We calculated the Young's modulus, density of states near the Fermi level and bulk modulus of 10 elemental crystals with PBE, using VASP, and collect the results in the table below.

```
crystal	structure	Young's modulus (GPa)	DOS within 0.2 eV of the Fermi level (states/eV per atom)	bulk modulus (GPa)
Cr	bcc	331.58	0.7	264.12
Cu	hcp	132.76	0.3	138.12
Ge	P6_3/mmc	105.62	0.5	59.78
Ge	Ia-3	92.19	0.2	57.15
Ge	I4_1/amd	79.77	0.4	67.86
Ge	Pm-3m	63.76	0.5	68.46
Au	Cmcm	62.13	0.3	136.40
Sn	diamond	51.14	0.1	35.73
Sb	hcp	49.21	0.7	50.51
Pb	fcc	31.74	0.5	39.50
```

For the majority of entries, a crystal whose Young's modulus is higher than that of another also has a higher bulk modulus. For Ge (P6_3/mmc) and Au the trend is reversed: Ge (P6_3/mmc) has the higher Young's modulus of the two (105.62 GPa against 62.13 GPa), while its bulk modulus is lower (59.78 GPa against 136.40 GPa). Among the crystals considered, Cr has the highest Young's modulus (331.58 GPa), whereas Pb has the lowest Young's modulus (31.74 GPa).